Calculations with r2SCAN in the unnamed plane-wave code provide the electron affinity, surface energy relative to the bulk and H2 and minimum direct gap of 9 films that contain tin, which are set out in the table below.

| crystal | crystal structure | film | electron affinity (eV) | surface energy against bulk and H2 (J/m²) | minimum direct gap (eV) |
|---|---|---|---|---|---|
| GeSn(10-10) | P-3m1 | 3.7 Å, H-capped | 4.034 | 0.28 | 0.587 |
| Si2Sn(100) | Imma | 6.1 Å, H-capped | 3.605 | 0.15 | 1.145 |
| SiGe2Sn(100) | Pmn2_1 | 10.3 Å, H-capped | 3.426 | 0.28 | 1.201 |
| Ge3Sn(11-20) | P3m1 | 8.3 Å, H-capped | 3.377 | 0.31 | 1.505 |
| SiSn(010) | Cm | 4.2 Å, H-capped | 3.048 | 0.25 | 2.038 |
| Si3Sn(11-20) | P3m1 | 8.0 Å, H-capped | 3.147 | 0.11 | 2.150 |
| Si2Ge3Sn(11-20) | P3m1 | 4.1 Å, H-capped | 2.823 | 0.22 | 2.299 |
| GeSn3(11-20) | P3m1 | 4.5 Å, H-capped | 2.926 | 0.41 | 2.729 |
| Ge2SnC3(010) | Imm2 | 5.0 Å, H-capped | 1.653 | −0.27 | 2.936 |

Of all the crystals listed, GeSn(10-10) shows the largest electron affinity (4.034 eV), while the smallest electron affinity belongs to Ge2SnC3(010) (1.653 eV). Looking across the table, the electron affinity is mostly smaller where the minimum direct gap is larger, even if this does not hold for every pair of crystals. Si3Sn(11-20) runs against this tendency: its minimum direct gap of 2.150 eV is larger than that of SiSn(010) (2.038 eV), yet its electron affinity, 3.147 eV, is larger than the 3.048 eV found for SiSn(010).